Calculations with SIESTA at the PBE level yielded the net spin moment per atom and ionisation energy reported below for 7 films that contain manganese. Prior to these calculations, all structures were relaxed with PBEsol.

| crystal | crystal structure | film | net moment per atom (μB) | ionisation energy (eV) |
|---|---|---|---|---|
| MnWO4(001) | P2/c | 10.0 Å | 0.833 | 5.12 |
| MnCdTe2(11-20) | P3m1 | 4.5 Å | 1.250 | 4.96 |
| CsKMnH6(110) | F-43m | 9.0 Å | 0.333 | 4.89 |
| Mn3Cd2Te5(11-20) | R3m | 9.0 Å | 1.500 | 4.59 |
| MnZnTe2(11-20) | R3m | 6.5 Å | 1.250 | 4.52 |
| MnSbS2Br(010) | C2/m | 5.7 Å | 0.933 | 4.51 |
| VMnSi2(100) | P2_1 | 4.6 Å | 0.000 | 4.40 |

No systematic connection between the net spin moment per atom and the ionisation energy is apparent in these data. Of all entries, Mn3Cd2Te5(11-20) shows the largest net spin moment per atom, 1.500 μB, and VMnSi2(100) the smallest, 0.000 μB. The 3 crystals that contain tellurium have a mean net spin moment per atom of 1.333 μB, while the remaining ones average 0.525 μB.